## Table of minimum direct gaps for crystals of space group I-4

For 9 crystals of space group I-4, minimum direct gaps were computed at the mBJ level with VASP, as listed below. The crystal structures had been relaxed with PBEsol before these calculations. Mean atomic mass comes from the formula, not from the calculations.

\begin{tabular}{lrr}
\hline
crystal & mean atomic mass (u) & minimum direct gap (eV) \\
\hline
GaNO4 & 25 & 7.6 \\
BNO4 & 15 & 8.5 \\
Zr2SiGeO8 & 34 & 5.5 \\
LiSiBO4 & 16 & 9.4 \\
Ga2CuAgSe4 & 78 & 1.0 \\
AlGa4Sb5 & 91 & 1.1 \\
YNbSi2O8 & 30 & 3.5 \\
GaInCu2Te4 & 103 & 1.0 \\
Al2GaInN4 & 37 & 3.1 \\
\hline
\end{tabular}

Averaged over the 5 crystals that contain oxygen, the minimum direct gap is 6.9 eV. The remaining entries average 1.6 eV. As a rule, the entries with higher mean atomic masses show smaller minimum direct gaps. Zr2SiGeO8 and YNbSi2O8 go against this: Zr2SiGeO8 has the higher mean atomic mass (34 u against 30 u), yet its minimum direct gap is larger, 5.5 eV against 3.5 eV.